Table of minimum direct gaps for crystals that contain titanium

Calculated here with WC in Quantum ESPRESSO 7.5: minimum direct gaps of 8 crystals that contain titanium, one row per crystal. Before these calculations, all crystal structures had been relaxed with r2SCAN. The mean atomic mass follows from the formula alone and is not an output of the runs.

| crystal | mean atomic mass (u) | minimum direct gap (eV) |
|---|---|---|
| TiGeO4 (P312) | 30.7 | 4.08 |
| ZrHfTi2O8 (Cm) | 41.1 | 3.45 |
| Sr3HfTi2O9 (P-3m1) | 45.4 | 2.46 |
| BaCaTi2O6 (Amm2) | 36.9 | 2.43 |
| PbTiO3 (I4/m) | 60.6 | 2.26 |
| HfTi2Pb3O9 (P-3m1) | 69.3 | 2.23 |
| BaTi2SnO6 (Amm2) | 44.8 | 2.06 |
| TiMnAlPt (F-43m) | 81.2 | 0.22 |

- At the top of the range sits TiGeO4, with a minimum direct gap of 4.08 eV. TiMnAlPt is at the bottom with 0.22 eV.
- As a rule, though with exceptions, the mean atomic mass is lower in crystals whose minimum direct gap is larger.
- An exception is PbTiO3 against BaTi2SnO6. Its minimum direct gap is larger (2.26 eV against 2.06 eV), yet its mean atomic mass is higher (60.6 u against 44.8 u).